**Density and mean nearest-neighbour distance in crystals that contain oxygen**

None of the numbers in this table were measured. They are the density and mean nearest-neighbour distance of 8 crystals that contain oxygen, computed with BLYP in VASP.

| crystal | density (g/cm³) | mean nearest-neighbour distance (Å) |
|---|---|---|
| Ba2MgWO6 (Fm-3m) | 6.73 | 2.1847 |
| KHf2BiO6 (Pmm2) | 7.84 | 2.1715 |
| Zr2HfO6 (I4/mmm) | 7.39 | 2.2289 |
| Ti3SnO8 (Immm) | 4.70 | 1.9912 |
| ScAlO3 (Cc) | 2.63 | 1.8266 |
| NbO2 (rutile) | 5.61 | 2.0492 |
| Mg3ZnCd2O6 (Pm) | 4.51 | 2.0401 |
| Sr2Ti2Sb2OF2 (I4/mmm) | 5.00 | 2.4710 |

No crystal here exceeds KHf2BiO6 in density, which reaches 7.84 g/cm³, and none falls below ScAlO3, at 2.63 g/cm³. The mean nearest-neighbour distance and the density are broadly linked, in that crystals with a larger mean nearest-neighbour distance mostly show a higher density. The tendency does not hold everywhere. Compared with KHf2BiO6, Sr2Ti2Sb2OF2 has a larger mean nearest-neighbour distance (2.4710 Å against 2.1715 Å) but a lower density (5.00 g/cm³ against 7.84 g/cm³).